## Calculated maximum atomic spin moment and density of states near the Fermi level for crystals that contain barium

The following 13 crystals that contain barium were calculated with r2SCAN in VASP 6.6.1, and the table reports their maximum atomic spin moment and density of states near the Fermi level. The geometries were taken from an earlier relaxation performed with PBE.

```json
[
  {"crystal": "Ba2NdIn (Heusler)", "max. spin moment of an atom (μB)": 3.4, "DOS within 0.2 eV of the Fermi level (states/eV per atom)": 2.007},
  {"crystal": "BaSrCrBiSe6 (F-43m)", "max. spin moment of an atom (μB)": 2.9, "DOS within 0.2 eV of the Fermi level (states/eV per atom)": 0.779},
  {"crystal": "BaCrSb2 (I4/mmm)", "max. spin moment of an atom (μB)": 3.7, "DOS within 0.2 eV of the Fermi level (states/eV per atom)": 0.679},
  {"crystal": "BaVSe3 (P6_3/mmc)", "max. spin moment of an atom (μB)": 1.5, "DOS within 0.2 eV of the Fermi level (states/eV per atom)": 0.523},
  {"crystal": "BaVS3 (P6_3/mmc)", "max. spin moment of an atom (μB)": 1.2, "DOS within 0.2 eV of the Fermi level (states/eV per atom)": 0.450},
  {"crystal": "Ba2NbRuO6 (Fm-3m)", "max. spin moment of an atom (μB)": 0.8, "DOS within 0.2 eV of the Fermi level (states/eV per atom)": 0.329},
  {"crystal": "Ba2VNiO6 (P4/mmm)", "max. spin moment of an atom (μB)": 1.4, "DOS within 0.2 eV of the Fermi level (states/eV per atom)": 0.321},
  {"crystal": "BaMnGe (P4/nmm)", "max. spin moment of an atom (μB)": 3.9, "DOS within 0.2 eV of the Fermi level (states/eV per atom)": 0.308},
  {"crystal": "BaSrHfRuO6 (F-43m)", "max. spin moment of an atom (μB)": 1.4, "DOS within 0.2 eV of the Fermi level (states/eV per atom)": 0.269},
  {"crystal": "BaTi3O6 (P4/mmm)", "max. spin moment of an atom (μB)": 1.6, "DOS within 0.2 eV of the Fermi level (states/eV per atom)": 0.267},
  {"crystal": "BaSrRu2O6 (P4/mmm)", "max. spin moment of an atom (μB)": 1.5, "DOS within 0.2 eV of the Fermi level (states/eV per atom)": 0.253},
  {"crystal": "Ba2HfVO6 (P4/mmm)", "max. spin moment of an atom (μB)": 1.0, "DOS within 0.2 eV of the Fermi level (states/eV per atom)": 0.203},
  {"crystal": "Ba2VFeO6 (P4/mmm)", "max. spin moment of an atom (μB)": 3.9, "DOS within 0.2 eV of the Fermi level (states/eV per atom)": 0.149}
]
```

No clear relation between the maximum atomic spin moment and the density of states near the Fermi level is apparent in this table.